Using VASP, we computed the maximum gap near the Fermi level, maximum atomic spin moment and distance to the site's neighbours of 11 point defects in crystals that contain manganese at the r2SCAN level. The results are listed in the table.

| crystal | crystal structure | defect | max. gap near the Fermi level (eV) | max. spin moment of an atom (μB) | mean distance to neighbours (Å) |
|---|---|---|---|---|---|
| Sr2MnO4 | I4/mmm | Cr-doped, cell of 28 atoms | 0.3 | 2.74 | 1.9234 |
| MnS | R-3m | Ga-doped, cell of 28 atoms | 0.5 | 4.34 | 2.5999 |
| MnBi2Te4 | – | 12.5% Sn, sheet | 0.5 | 4.37 | 3.1331 |
| MnCd3Te4 | Pmm2 | Bi-doped, cell of 32 atoms | 0.9 | 4.38 | 2.8445 |
| MnSbSe2I | C2/m | 16.7% Sn | 1.0 | 4.42 | 2.9898 |
| MnZn4Se5 | R3m | 20% Br | 1.1 | 4.09 | 2.6871 |
| MgMnO2 | C2/m | Fe-doped, cell of 32 atoms | 1.3 | 4.48 | 2.1811 |
| TiMnO3 | R-3 | In-doped, cell of 40 atoms | 1.5 | 4.44 | 2.1631 |
| LiMnF3 | R-3 | Ni-doped, cell of 40 atoms | 1.6 | 4.60 | 2.1612 |
| MnH4Cl2O2 | C2/m | Se-doped, cell of 36 atoms | 1.6 | 4.55 | 2.2387 |
| CsMnI3 | P6_3/mmc | K-doped, cell of 30 atoms | 2.8 | 4.46 | 4.1545 |

The maximum atomic spin moment ranges from 2.74 μB for Cr-doped Sr2MnO4 to 4.60 μB for Ni-doped LiMnF3. In general, the maximum gap near the Fermi level increases with the maximum atomic spin moment, so that a larger maximum atomic spin moment mostly goes along with a larger maximum gap near the Fermi level.

Comparing MnBi2Te4 with 12.5% Sn and MnZn4Se5 with 20% Br shows a deviation from this behaviour, since MnBi2Te4 with 12.5% Sn combines a larger maximum atomic spin moment (4.37 μB against 4.09 μB) with a maximum gap near the Fermi level that is smaller (0.5 eV against 1.1 eV). A comparison of Fe-doped MgMnO2 and K-doped CsMnI3 reveals a clear difference in maximum gap near the Fermi level (1.3 eV and 2.8 eV) despite nearly equal values of the maximum atomic spin moment (4.48 μB and 4.46 μB).